# Point defects in crystals that contain niobium: density of states near the Fermi level, distance to the site's neighbours and change in volume per atom

The density of states near the Fermi level, distance to the site's neighbours and change in volume per atom given here for 8 point defects in crystals that contain niobium are results of PBE calculations carried out with CP2K 2026.2.

```
crystal   crystal structure                                              defect  DOS within 0.4 eV of the Fermi level (states/eV per atom)  mean distance to neighbours (Å)  change in volume (%)
Ta2NbSi6               C222                                            4.17% Al                                                       0.31                             2.87                 0.504
Ta4NbC5                R-3m                                            8.33% Hf                                                       0.31                             2.26                 0.641
NbV2WSi8               Pmmm                          Mn-doped, cell of 24 atoms                                                       0.33                             2.57                -1.263
NbP                 WC type  5.56% Cr, +1.5% biaxial strain in the (0001) plane                                                       0.34                             2.47                -0.729
NbC                  I4/mmm    6.25% S, +1.6% biaxial strain in the (001) plane                                                       0.34                             2.47                 1.426
ZrNb2C3               P-3m1                                             16.7% O                                                       0.34                             2.41                 0.453
Nb2AlC                 R-3m                                              25% Ga                                                       0.52                             3.02                -0.277
Nb3Al                 Pm-3n                                              25% Mg                                                       1.29                             2.99                 1.589
```

A change in volume per atom of 1.589 % is calculated for Nb3Al with 25% Mg, the largest value in the table. The smallest, -1.263 %, belongs to Mn-doped NbV2WSi8. The density of states near the Fermi level and the change in volume per atom do not appear to be related in any clear way here.